For 8 crystals of space group Imm2, the table gives the band gap, formation energy and effective hole mass. These are calculated values, obtained with r2SCAN in GPAW. We include the mean atomic mass for reference. It comes from the chemical formula, not from the calculations.

<table>
<tr><th>crystal</th><th>band gap (eV)</th><th>formation energy (eV/atom)</th><th>mean atomic mass (u)</th><th>hole mass (mₑ)</th></tr>
<tr><td>Si4GeSn</td><td>0.4</td><td>0.064</td><td>50.6</td><td>0.177</td></tr>
<tr><td>AlGaInAs3</td><td>1.0</td><td>-0.479</td><td>72.7</td><td>0.150</td></tr>
<tr><td>Y3AlInN5</td><td>1.4</td><td>-1.265</td><td>47.9</td><td>0.525</td></tr>
<tr><td>Mg2CdSe2S</td><td>2.6</td><td>-1.274</td><td>58.5</td><td>0.527</td></tr>
<tr><td>Sc3AlInN5</td><td>1.3</td><td>-1.480</td><td>34.7</td><td>0.498</td></tr>
<tr><td>Ti2SiGeO8</td><td>1.9</td><td>-2.735</td><td>27.0</td><td>1.611</td></tr>
<tr><td>Zr2SiGeO8</td><td>3.0</td><td>-2.864</td><td>34.3</td><td>1.768</td></tr>
<tr><td>Hf2SiGeO8</td><td>3.1</td><td>-2.893</td><td>48.8</td><td>1.723</td></tr>
</table>

- The effective hole mass is largest for Zr2SiGeO8, at 1.768 mₑ, and smallest for AlGaInAs3, at 0.150 mₑ.
- In most of the table, the band gap grows with the effective hole mass, so that a larger effective hole mass tends to come with a larger band gap.
- Si4GeSn and AlGaInAs3 go against the tendency. Although the effective hole mass of Si4GeSn is larger (0.177 mₑ versus 0.150 mₑ), its band gap is smaller than that of AlGaInAs3 (0.4 eV versus 1.0 eV).